This table contains the density and effective hole mass of 12 crystals of three elements. All values were obtained from calculations with optB86b-vdW in VASP 6.6.1.

```
crystal   structure  density (g/cm³)  hole mass (mₑ)
Ca2ZnO3       P-6m2              3.6           1.920
Li2SiN2      I4/mmm              1.7           1.320
HfSiC2       P6_3mc              7.3           1.295
MoTeSe          R3m              7.4           1.174
Li2CN2       I4/mmm              1.5           1.139
AlB2N3        I-4m2              3.4           0.803
ZnSnS2          R3m              4.2           0.649
HfPbO3         P4mm             10.1           0.577
Li6AsP        P-6m2              2.0           0.541
ScInN2         R-3m              6.5           0.418
TiSnBr6       Fm-3m              3.4           0.313
Hf3Se2S4       P3m1              6.6           0.307
```

The effective hole mass ranges from 0.307 mₑ for Hf3Se2S4 to 1.920 mₑ for Ca2ZnO3. No clear connection between the effective hole mass and the density can be discerned in these data. In effective hole mass, Li2SiN2 and HfSiC2 are almost equal, at 1.320 mₑ and 1.295 mₑ. In density, by contrast, they differ distinctly, at 1.7 g/cm³ and 7.3 g/cm³.